### Density and volume per atom across a set of crystals of two elements

The table lists the density and volume per atom of 11 crystals of two elements, all calculated with RPBE+D4 in VASP.

| crystal | structure | density (g/cm³) | volume per atom (Å³) |
|---|---|---|---|
| MnO2 | P-3m1 | 4.57 | 10.5 |
| SrO | rock salt | 4.88 | 17.6 |
| InP | rock salt | 6.00 | 20.2 |
| YSb | rock salt | 6.08 | 28.8 |
| InAs | rock salt | 6.97 | 22.6 |
| AlRu | CsCl type | 8.11 | 13.1 |
| In2Au | antifluorite | 9.84 | 24.0 |
| HfO2 | P2_1/c | 10.15 | 11.5 |
| TlBi2 | P6/mmm | 11.14 | 30.9 |
| WC | Cmmm | 14.40 | 11.3 |
| WC | WC type | 15.80 | 10.3 |

In this table, volume per atom and density show no clear relation. The relation we use is simple. Density in g/cm³ equals 1.6605 times the mean atomic mass in u, divided by the volume per atom in Å³. WC (WC type) has the highest density in the table, 15.80 g/cm³, while MnO2 has the lowest, 4.57 g/cm³. Split the table: the 3 crystals that contain oxygen average 6.53 g/cm³ in density, the remaining ones 9.79 g/cm³. Same volume per atom roughly, 10.5 Å³ for MnO2 and 10.3 Å³ for WC (WC type), but a clear gap in density, 4.57 g/cm³ against 15.80 g/cm³.